Below are surface energy, band gap, mean nearest-neighbour distance and electron affinity of 10 films with (001) faces. All values come from PBE calculations run in VASP.

| crystal | crystal structure | film | surface energy (J/m²) | band gap (eV) | mean nearest-neighbour distance (Å) | electron affinity (eV) |
|---|---|---|---|---|---|---|
| MgC2(001) | I4/mmm | 14.1 Å | 1.030 | 2.2 | 1.5703 | 4.53 |
| ScAlO3(001) | Pnma | 9.9 Å | 1.600 | 3.5 | 1.9302 | 2.82 |
| NaTmO2(001) | I4_1/amd | 10.3 Å | 0.594 | 0.3 | 2.2442 | 3.58 |
| Al4GeO8(001) | C2/m | 22.9 Å | 1.414 | 1.9 | 1.8054 | 4.63 |
| BaAgO2(001) | Cmcm | 4.4 Å | 0.579 | 0.2 | 2.1894 | 4.05 |
| ZnF2(001) | rutile | 6.3 Å | 0.542 | 3.8 | 1.9483 | 4.45 |
| GeO2(001) | rutile | 4.4 Å | 2.074 | 0.6 | 1.7954 | 6.36 |
| TiO2(001) | P4_2/mnm | 4.5 Å | 1.880 | 1.3 | 1.8811 | 4.09 |
| KI(001) | rock salt | 18.0 Å | 0.082 | 3.9 | 3.5675 | 1.83 |
| Ag2CO3(001) | P2_1/m | 15.0 Å | 0.314 | 0.8 | 1.5889 | 5.30 |

The electron affinity spans 1.83 eV (KI(001)) to 6.36 eV (GeO2(001)). Where the mean nearest-neighbour distance is larger, the electron affinity is smaller in most cases. The comparison between BaAgO2(001) and ScAlO3(001) breaks the pattern. The mean nearest-neighbour distance is 2.1894 Å for BaAgO2(001) and 1.9302 Å for ScAlO3(001), but the electron affinity of BaAgO2(001), 4.05 eV, is larger than the 2.82 eV found for ScAlO3(001).